### The density of states near the Fermi level and mean nearest-neighbour distance of crystals that contain calcium

We have now completed LDA calculations in SIESTA 5.4.2 for 16 crystals that contain calcium, and the table below gives the resulting density of states near the Fermi level and mean nearest-neighbour distance for each of them. Not all of the crystals considered here are necessarily accessible in practice, as calculations of this kind cannot show that, and some exist only on paper.

| crystal | structure | DOS within 0.2 eV of the Fermi level (states/eV per atom) | mean nearest-neighbour distance (Å) |
|---|---|---|---|
| Ca2TiRuO6 | Pmm2 | 0.33 | 2.01 |
| CaCo2Ge2 | I4/mmm | 0.45 | 2.44 |
| CaPd2Si2 | I4/mmm | 0.50 | 2.54 |
| CaSn2PbSe6 | P4/mmm | 0.43 | 2.82 |
| CaCoO2 | P4/mmm | 0.75 | 2.00 |
| Ca2N | R-3m | 0.29 | 2.37 |
| CaNb2PbO6 | P4/mmm | 0.32 | 2.14 |
| CaAl2 | cubic Laves | 0.45 | 2.93 |
| CaSbO3 | cubic perovskite | 0.14 | 2.24 |
| CaLi2SiO4 | P-3m1 | 0.10 | 1.92 |
| CaPt5 | P6/mmm | 0.57 | 2.71 |
| SrCaRu2O6 | Amm2 | 0.68 | 2.05 |
| CaNbO3 | cubic perovskite | 0.23 | 2.14 |
| CaSi | Cmcm | 0.47 | 2.72 |
| Ca2VSbO6 | I4/m | 0.57 | 2.04 |
| Ca2Zr2Te3Se3 | Amm2 | 0.20 | 2.78 |

The density of states near the Fermi level ranges from 0.10 states/eV per atom for CaLi2SiO4 up to 0.75 states/eV per atom for CaCoO2. No consistent trend links the mean nearest-neighbour distance to the density of states near the Fermi level across these crystals.